## Mean nearest-neighbour distance and density of states near the Fermi level computed for crystals with the rock-salt structure

For 9 crystals with the rock-salt structure, the table reports mean nearest-neighbour distance and density of states near the Fermi level as obtained from calculations with PBE+rVV10L. These calculations were carried out in VASP.

```json
[
  {"crystal": "TiN", "mean nearest-neighbour distance (Å)": 2.1195, "DOS within 0.2 eV of the Fermi level (states/eV per atom)": 0.42},
  {"crystal": "NbN", "mean nearest-neighbour distance (Å)": 2.2045, "DOS within 0.2 eV of the Fermi level (states/eV per atom)": 0.49},
  {"crystal": "HfN", "mean nearest-neighbour distance (Å)": 2.2627, "DOS within 0.2 eV of the Fermi level (states/eV per atom)": 0.31},
  {"crystal": "ZrN", "mean nearest-neighbour distance (Å)": 2.2931, "DOS within 0.2 eV of the Fermi level (states/eV per atom)": 0.34},
  {"crystal": "SnP", "mean nearest-neighbour distance (Å)": 2.7831, "DOS within 0.2 eV of the Fermi level (states/eV per atom)": 0.33},
  {"crystal": "InAs", "mean nearest-neighbour distance (Å)": 2.8605, "DOS within 0.2 eV of the Fermi level (states/eV per atom)": 0.59},
  {"crystal": "SnAs", "mean nearest-neighbour distance (Å)": 2.8868, "DOS within 0.2 eV of the Fermi level (states/eV per atom)": 0.33},
  {"crystal": "CdTe", "mean nearest-neighbour distance (Å)": 3.0436, "DOS within 0.2 eV of the Fermi level (states/eV per atom)": 0.44},
  {"crystal": "SnSb", "mean nearest-neighbour distance (Å)": 3.0768, "DOS within 0.2 eV of the Fermi level (states/eV per atom)": 0.46}
]
```

Within this table, the density of states near the Fermi level and the mean nearest-neighbour distance show no evident correlation. Moving one element down its group gives the series TiN 0.42 states/eV per atom, ZrN 0.34 states/eV per atom, HfN 0.31 states/eV per atom. The density of states near the Fermi level goes down with each step.